### Calculated band gap and effective electron mass of crystals that contain lithium

The following table gives the calculated band gap and effective electron mass of 6 crystals that contain lithium. The calculations were carried out with TASK in VASP. Relaxation of the crystal structures had been carried out with r2SCAN before the present calculations were made.

```
crystal                band gap (eV)  electron mass (mₑ)
Li4SiGeS6 (P1)                 3.610                 1.6
LiTaO2 (P6_3/mmc)              2.263                 1.4
LiAlS2 (I-42d)                 5.146                 0.4
LiInTe2 (P3m1)                 1.206                 0.4
NaLi2Lu3Rh3Sb3 (Imm2)          0.810                 0.3
Na2LiLu3Rh3Sb3 (Imm2)          0.636                 0.3
```

The band gap tends to be larger where the effective electron mass is larger. The tendency does not hold for LiTaO2 and LiAlS2. Here LiTaO2 has the larger effective electron mass (1.4 mₑ, against 0.4 mₑ for LiAlS2), but its band gap, 2.263 eV, is smaller than the 5.146 eV found for LiAlS2.